**Computed lattice parameter b and lattice parameter a for crystals of space group I222**

Listed below are 10 crystals of space group I222 together with their lattice parameter b and lattice parameter a. These quantities were computed at the PBE level, and SIESTA was used for all calculations.

```
crystal          b (Å)   a (Å)
Hf2Ti4SiGeO16   9.8596  5.3807
ZrHf4GeO12     10.4665  6.0483
Cs4MnCoS4       7.3175  6.3909
GaInS2          7.7101  6.4314
Na4VSbAs4       7.0265  6.6110
GaInSe2         8.0048  6.6650
Na4NbSbAs4      7.1624  6.7810
Na4TaSbAs4      7.1641  6.7859
GaInTe2         8.3923  7.0386
RbNaO6          8.4214  7.1203
```

Within this set, the lattice parameter a and the lattice parameter b appear to be unrelated. A mean lattice parameter b of 9.5825 Å is obtained for the 3 crystals that contain oxygen, and one of 7.5397 Å for the remaining crystals. Of all entries, ZrHf4GeO12 shows the largest lattice parameter b (10.4665 Å) and Na4VSbAs4 the smallest (7.0265 Å). For Na4VSbAs4 7.0265 Å, Na4NbSbAs4 7.1624 Å, Na4TaSbAs4 7.1641 Å, where one element is replaced by the next heavier member of its group, the lattice parameter b becomes larger at each step.